The values of volume per atom, electronic permittivity and maximum zone-centre phonon frequency without LO shift shown here for 12 crystals of four elements come from r2SCAN+D3(BJ)-ATM calculations carried out in the unnamed plane-wave code.

| crystal | volume per atom (Å³) | electronic relative permittivity | max. phonon at Γ, no LO shift (cm⁻¹) |
|---|---|---|---|
| ZnCd2C3N6 (C2/m) | 12.18 | 4.276 | 2056 |
| Ba2LaTaO6 (R-3) | 16.09 | 4.317 | 790 |
| AlCdNO (Pmc2_1) | 12.65 | 4.723 | 750 |
| LuYV2O8 (I-4) | 11.48 | 4.733 | 849 |
| KNaNb2O6 (R3m) | 12.64 | 4.867 | 931 |
| YV2InO8 (I-4) | 11.29 | 4.968 | 841 |
| Ba2HfTiO6 (Fm-3m) | 13.52 | 5.038 | 794 |
| Al2GaInN4 (I-4) | 11.70 | 5.169 | 726 |
| NaLuSeS (I4_1md) | 22.17 | 5.611 | 269 |
| KLaZnH6 (P3m1) | 11.03 | 5.954 | 1354 |
| CaInAsO (P6_3mc) | 21.02 | 7.018 | 569 |
| TaCuAg2Te4 (P-42m) | 29.96 | 7.304 | 210 |

The volume per atom and the maximum zone-centre phonon frequency without LO shift run roughly against each other in this table, in that a larger volume per atom usually comes with a lower maximum zone-centre phonon frequency without LO shift. This does not hold for ZnCd2C3N6 and YV2InO8. The volume per atom of ZnCd2C3N6 is larger (12.18 Å³ against 11.29 Å³), but its maximum zone-centre phonon frequency without LO shift of 2056 cm⁻¹ is higher than the 841 cm⁻¹ of YV2InO8.

These results say nothing about whether every crystal here can actually be made. Some are known only from calculations.